**Computed quasiparticle mass enhancement, maximum instantaneous d-shell moment and Sommerfeld coefficient of crystals that contain tungsten**

The values of quasiparticle mass enhancement, maximum instantaneous d-shell moment and Sommerfeld coefficient shown here for 6 crystals that contain tungsten come from PBEsol+DMFT calculations carried out in w2dynamics. Structures were not relaxed in these runs but taken from a prior relaxation with r2SCAN+D3(BJ). DMFT describes the paramagnet at 600 K. No calculation is needed for the mean atomic mass, which is fixed by the chemical formula.

```
crystal          mass enhancement  max. instantaneous moment of a d shell (μB)  mean atomic mass (u)  Sommerfeld coefficient γ (mJ/(K²·mol of atoms))
TiWSe2S2 (P3m1)             1.079                                          1.5                  75.6                                             0.56
NbW2MoS8 (Pmm2)             1.089                                          1.7                  67.8                                             0.56
TiWS4 (Cm)                  1.042                                          1.5                  60.0                                             1.20
VWS4 (Cm)                   1.209                                          1.8                  60.5                                             1.24
Nb2WS6 (P-6m2)              1.145                                          1.7                  62.4                                             1.65
V2WSe4S2 (P3m1)             1.566                                          1.9                  74.0                                             3.10
```

A larger quasiparticle mass enhancement tends to go with a larger Sommerfeld coefficient, although not in every case. This does not hold for NbW2MoS8 and TiWS4. The quasiparticle mass enhancement of NbW2MoS8 is larger (1.089 against 1.042), but its Sommerfeld coefficient of 0.56 mJ/(K²·mol of atoms) is smaller than the 1.20 mJ/(K²·mol of atoms) of TiWS4.